The table below lists the volume per atom, bulk modulus, formation energy and maximum zone-centre phonon frequency without LO shift of 10 crystals of space group Imm2. All values were calculated with PBEsol in VASP.

| crystal | volume per atom (Å³) | bulk modulus (GPa) | formation energy (eV/atom) | max. phonon at Γ, no LO shift (cm⁻¹) |
|---|---|---|---|---|
| Mg3TeSeS | 27.01 | 46.3 | -1.121 | 328.2 |
| Zn3SeS2 | 20.24 | 74.0 | -0.759 | 325.3 |
| ZnCd4Se2S3 | 24.81 | 59.8 | -0.614 | 307.9 |
| B3P2N | 9.51 | 207.5 | -0.429 | 972.6 |
| AlGaInP3 | 21.87 | 78.9 | -0.375 | 425.5 |
| Ga3As2P | 21.76 | 74.3 | -0.340 | 353.8 |
| CdHg2Se3 | 28.76 | 51.7 | -0.316 | 185.4 |
| In5SbAs2P2 | 28.26 | 56.2 | -0.149 | 298.9 |
| Si3GeSn2 | 24.80 | 67.1 | 0.119 | 425.4 |
| Si9Pb | 21.52 | 82.5 | 0.121 | 497.1 |

In these data, the formation energy and the bulk modulus appear unrelated. Among these crystals, Si9Pb reaches the highest formation energy. The crystal with the lowest formation energy is Mg3TeSeS. For the 3 crystals that contain sulfur, the mean formation energy is -0.831 eV/atom. It is -0.196 eV/atom for all other crystals.